# Calculated band gaps for crystals that contain indium

GPAW calculations with rSCAN gave the band gaps of the 8 crystals that contain indium set out in the table. The geometries used here come from an earlier relaxation with PBEsol. The mean atomic mass given in the table is simply taken from the formula of each crystal.

<table>
<tr><th>crystal</th><th>band gap (eV)</th><th>mean atomic mass (u)</th></tr>
<tr><td>TaInSe2 (P-6m2)</td><td>0.00</td><td>113.4</td></tr>
<tr><td>AlGaIn2Se6 (P-6m2)</td><td>0.00</td><td>80.0</td></tr>
<tr><td>AlInAsP (Pmm2)</td><td>1.48</td><td>61.9</td></tr>
<tr><td>GaIn2BiO6 (R3)</td><td>2.09</td><td>60.4</td></tr>
<tr><td>LaScInBiO6 (Pm)</td><td>2.36</td><td>60.4</td></tr>
<tr><td>Ga2InBiO6 (P-3m1)</td><td>1.23</td><td>55.9</td></tr>
<tr><td>AlGaIn2O6 (P-6m2)</td><td>2.44</td><td>42.2</td></tr>
<tr><td>Al2GaInN4 (P3m1)</td><td>1.68</td><td>36.8</td></tr>
</table>

Mean atomic mass and band gap broadly run against each other here: a higher mean atomic mass usually comes with a smaller band gap. Compare LaScInBiO6 and Al2GaInN4. Although LaScInBiO6 has the higher mean atomic mass (60.4 u, with 36.8 u for Al2GaInN4), its band gap is larger, at 2.36 eV against 1.68 eV. Mean band gap: 2.03 eV for the 4 crystals that contain oxygen, 0.79 eV for all the others.